Table of density of states near the Fermi level and surface energy for films that contain silicon

The table lists the density of states near the Fermi level and surface energy of 9 films that contain silicon. All values were calculated with PBE in GPAW.

| crystal | crystal structure | film | DOS within 0.2 eV of the Fermi level (states/eV per atom) | surface energy (J/m²) |
|---|---|---|---|---|
| PtSi4(101) | P4/nbm | 7.3 Å | 0.314 | 0.7 |
| LuSi2(11-20) | P6/mmm | 10.2 Å | 0.336 | 0.5 |
| CaSiGe(11-20) | R3m | 7.8 Å | 0.361 | 0.9 |
| CoPtSi4(11-20) | R-3m | 5.9 Å | 0.483 | 1.4 |
| W3Si5Ge(010) | Imm2 | 9.8 Å | 0.518 | 2.7 |
| W2MoSi4Ge2(010) | Imm2 | 9.8 Å | 0.571 | 2.2 |
| VSiGe(110) | F222 | 6.1 Å | 0.595 | 1.4 |
| ZnCo3Si5(11-20) | P3m1 | 3.8 Å | 0.703 | 1.5 |
| VCo2NiSi2(100) | Pmn2_1 | 5.4 Å | 0.957 | 2.3 |

In this table, the density of states near the Fermi level tends to be higher where the surface energy is higher. W3Si5Ge(010) has a higher surface energy than ZnCo3Si5(11-20), at 2.7 J/m² against 1.5 J/m². Yet its density of states near the Fermi level is lower, at 0.518 states/eV per atom against 0.703 states/eV per atom.

The density of states near the Fermi level is highest for VCo2NiSi2(100), with 0.957 states/eV per atom. It is lowest for PtSi4(101), with 0.314 states/eV per atom. The 3 crystals that contain cobalt have a mean density of states near the Fermi level of 0.714 states/eV per atom. The others have a mean of 0.449 states/eV per atom.